Listed below are the volume per atom, effective electron mass, effective hole mass and band gap of 6 crystals that contain aluminium. The values were calculated with SIESTA at the WC level. It should be kept in mind that such calculations do not show whether every one of these crystals can be made. Some of them exist only on paper.

```
crystal	structure	volume per atom (Å³)	electron mass (mₑ)	hole mass (mₑ)	band gap (eV)
Al4Sb3P	P-43m	27.17	0.20	0.2	0.863
Al5Sb4As	R3m	28.34	0.11	0.2	0.439
AlCdS2Cl	P2/m	22.33	0.24	1.1	1.219
ScAlGaBiO6	R3	10.96	0.65	1.6	2.746
Al7Sb2As2P3	R3m	23.84	0.34	0.3	0.306
Al2Ga3InP6	P3m1	21.48	0.17	0.3	0.945
```

Among the crystals listed, ScAlGaBiO6 exhibits the largest band gap, at 2.746 eV, while Al7Sb2As2P3 exhibits the smallest, at 0.306 eV. In most cases, the band gap is smaller where the volume per atom is larger. One counterexample is found in Al4Sb3P, whose volume per atom is larger than that of Al7Sb2As2P3 (27.17 Å³ against 23.84 Å³) while its band gap is larger (0.863 eV against 0.306 eV). When the crystals are divided according to whether they contain antimony, mean band gaps of 0.536 eV (for the 3 that do) and 1.637 eV (for the others) are obtained.